Calculated Poisson's ratio and formation energy of crystals of three elements

Listed below are the Poisson's ratio and formation energy of 17 crystals of three elements, each of them calculated at the MACE-MPA-0 level with MACE 0.3.16.

| crystal | structure | Poisson's ratio | formation energy (eV/atom) |
|---|---|---|---|
| NiAuSn8 | C222 | 0.3842 | −0.0911 |
| BaSrO4 | I422 | 0.3736 | −1.8574 |
| Cd4As2Se | P-6m2 | 0.3684 | −0.1829 |
| Al2Pt9Ge | P4/mmm | 0.3532 | −0.5622 |
| Ti2FeMo | P2/m | 0.3436 | −0.0802 |
| InCuPt2 | P4/mmm | 0.3376 | −0.3709 |
| Co2Cu3Ag | Pm | 0.3364 | 0.2131 |
| TaW2Mo | P4/mmm | 0.3359 | −0.0780 |
| Cu3AgRh2 | Pm | 0.3337 | 0.1012 |
| PdPtSi2 | Pmn2_1 | 0.3268 | −0.6302 |
| HfTiN2 | P4/mmm | 0.2808 | −1.7802 |
| Pb3Te2S | I4/mmm | 0.2807 | −0.4273 |
| Co5NiPt2 | Immm | 0.2805 | −0.0265 |
| V4ZnC3 | P6_3/mmc | 0.2783 | −0.4724 |
| MnCo2Ni5 | Cmmm | 0.2776 | −0.0091 |
| Sc3TlB | Pm-3m | 0.2176 | −0.3588 |
| TiVSi4 | P2/c | 0.2158 | −0.5132 |

- Of all the crystals listed, NiAuSn8 shows the highest Poisson's ratio (0.3842), while the lowest Poisson's ratio belongs to TiVSi4 (0.2158).
- No clear relation between the Poisson's ratio and the formation energy emerges from these results.
- HfTiN2 and Pb3Te2S have nearly the same Poisson's ratio, 0.2808 and 0.2807, yet their values of formation energy differ clearly, at −1.7802 eV/atom and −0.4273 eV/atom.